# Table of crystals that contain indium with elastic constant C12, shear modulus, elastic constant C33 and elastic constant C11

The table lists the elastic constant C12, shear modulus, elastic constant C33 and elastic constant C11 of 12 crystals that contain indium. All values were calculated with r2SCAN in the unnamed code.

| crystal | C12 (GPa) | shear modulus (GPa) | C33 (GPa) | C11 (GPa) |
|---|---|---|---|---|
| Sc2InN3 (I4/mmm) | 77.19 | 137.09 | 339.6 | 409.71 |
| Ga2In5N7 (R3m) | 102.67 | 62.43 | 298.3 | 247.54 |
| LuIn3C3 (P6_3/mmc) | 96.83 | 81.79 | 188.3 | 267.46 |
| ScIn3C3 (P6_3/mmc) | 114.69 | 74.46 | 181.1 | 258.10 |
| AlInAsP (P3m1) | 48.69 | 37.46 | 151.4 | 123.69 |
| GaIn6P7 (R3) | 46.17 | 36.84 | 136.1 | 127.30 |
| InAu (NiAs type) | 84.76 | 11.31 | 125.2 | 88.22 |
| AlInSbAs (P3m1) | 39.14 | 29.86 | 119.8 | 100.05 |
| Ga2In5As7 (R3m) | 38.77 | 31.10 | 117.5 | 105.54 |
| GaIn6As7 (R3) | 39.00 | 30.81 | 113.9 | 106.63 |
| In3AsN2 (I-4m2) | 70.48 | 32.77 | 111.8 | 154.70 |
| Ga2In5Sb7 (R3m) | 29.68 | 23.44 | 86.0 | 79.56 |

The highest elastic constant C33 in the table belongs to Sc2InN3, at 339.6 GPa. The lowest belongs to Ga2In5Sb7, at 86.0 GPa. The shear modulus and the elastic constant C33 tend to rise together. There may be exceptions. An exception is In3AsN2. Its shear modulus of 32.77 GPa is higher than the 11.31 GPa of InAu. Its elastic constant C33 of 111.8 GPa is lower than the 125.2 GPa of InAu.